**Density of states near the Fermi level and distance to the site's neighbours for a set of point defects in crystals that contain lead**

This table holds calculated values for 8 point defects in crystals that contain lead. It gives their density of states near the Fermi level and distance to the site's neighbours. PBE in CP2K was used.

```
crystal   crystal structure                      defect  DOS within 0.4 eV of the Fermi level (states/eV per atom)  mean distance to neighbours (Å)
CdPbTe2                R-3m                    14.3% Bi                                                      0.178                             3.18
Si2Ge3Pb                 Cm                    12.5% Al                                                      0.147                             2.50
Si3Pb                   R3m                    8.33% As                                                      0.221                             2.66
Zr3Hf2Pb              P-6m2                    16.7% Ti                                                      0.961                             3.14
Ge7Pb                  P3m1  Al-doped, cell of 32 atoms                                                      0.128                             2.50
PdPb2                I4/mcm  Pt-doped, cell of 24 atoms                                                      0.480                             3.03
SiGe2Pb                 R3m  Ga-doped, cell of 28 atoms                                                      0.170                             2.55
Si5Ge6Pb               P3m1                      20% Ga                                                      0.160                             2.51
```

Crystals with a higher density of states near the Fermi level mostly have a larger distance to the site's neighbours. Pt-doped PdPb2 is an exception. Its density of states near the Fermi level is higher than that of CdPbTe2 with 14.3% Bi (0.480 states/eV per atom against 0.178 states/eV per atom). But its distance to the site's neighbours is smaller: 3.03 Å against 3.18 Å. Split the table into the 4 crystals that contain germanium and the rest. The mean distance to the site's neighbours is 2.51 Å for the first group and 3.00 Å for the second.